**Distance to the site's neighbours, substitution energy, change in volume per atom and density of states near the Fermi level of point defects in crystals that contain niobium**

Below are the distance to the site's neighbours, substitution energy, change in volume per atom and density of states near the Fermi level of 6 point defects in crystals that contain niobium. All values were calculated with HSE06, using the unnamed code.

| crystal | crystal structure | defect | mean distance to neighbours (Å) | substitution energy (eV) | change in volume (%) | DOS within 0.4 eV of the Fermi level (states/eV per atom) |
|---|---|---|---|---|---|---|
| NbN | NiAs type | Pt-doped, cell of 36 atoms | 2.36 | 5.609 | 0.76 | 0.13 |
| TaNb3Al12 | P2/m | Ni-doped, cell of 32 atoms | 2.79 | 0.827 | -0.21 | 0.22 |
| Ta2Nb4C3 | Cm | W-doped, cell of 27 atoms | 2.14 | 0.808 | -0.84 | 0.25 |
| Nb2C | CdI2 type | Ge-doped, cell of 27 atoms | 2.39 | 4.277 | 3.73 | 0.35 |
| Nb3Te | Pm-3n | I-doped, cell of 32 atoms | 2.94 | 2.378 | 0.14 | 0.43 |
| Nb | bcc | Pt-doped, cell of 32 atoms | 2.85 | -2.043 | -0.85 | 1.06 |

In the table, I-doped Nb3Te has the largest distance to the site's neighbours, at 2.94 Å, and W-doped Ta2Nb4C3 has the smallest distance to the site's neighbours, at 2.14 Å. The density of states near the Fermi level and the distance to the site's neighbours tend to rise together. An exception: W-doped Ta2Nb4C3, with a higher density of states near the Fermi level than Pt-doped NbN (0.25 states/eV per atom against 0.13 states/eV per atom), has a distance to the site's neighbours of 2.14 Å, which is smaller than the 2.36 Å of Pt-doped NbN.

The defects are neutral, and their energies refer to atoms exchanged with the pure elements.